## Crystals that contain titanium: calculated formation energy, density of states near the Fermi level and mean nearest-neighbour distance

In the table below are the formation energy, density of states near the Fermi level and mean nearest-neighbour distance of 6 crystals that contain titanium. These values were not taken from elsewhere but calculated by us with TPSS in VASP 6.6.1. The column for mean atomic mass is derived from the formulas alone and required no calculation.

| crystal | structure | formation energy (eV/atom) | DOS within 0.2 eV of the Fermi level (states/eV per atom) | mean atomic mass (u) | mean nearest-neighbour distance (Å) |
|---|---|---|---|---|---|
| TiAlAg | P6_3/mmc | -0.159 | 0.944 | 61 | 2.668 |
| TiNbAl2 | Pmmm | -0.377 | 0.638 | 49 | 2.808 |
| Ti3VSi4 | Pmmm | -0.530 | 0.625 | 38 | 2.564 |
| Ti3NbSi4 | Pmmm | -0.540 | 0.575 | 44 | 2.596 |
| Ti3TaSi4 | Pmmm | -0.511 | 0.570 | 55 | 2.595 |
| Ti2PdPtSi4 | Pm | -0.506 | 0.280 | 64 | 2.467 |

Of all the entries, TiAlAg shows the highest density of states near the Fermi level, namely 0.944 states/eV per atom, and Ti2PdPtSi4 the lowest, namely 0.280 states/eV per atom. On the whole, crystals with a larger mean nearest-neighbour distance also tend to have a higher density of states near the Fermi level, although the trend is not without exceptions. The comparison between TiNbAl2 and TiAlAg runs the other way. Although the mean nearest-neighbour distance of TiNbAl2 is larger, at 2.808 Å against 2.668 Å, its density of states near the Fermi level is lower, at 0.638 states/eV per atom against 0.944 states/eV per atom. The values Ti3VSi4 0.625 states/eV per atom, Ti3NbSi4 0.575 states/eV per atom, Ti3TaSi4 0.570 states/eV per atom show the density of states near the Fermi level falling with every step down the group of the one element that changes.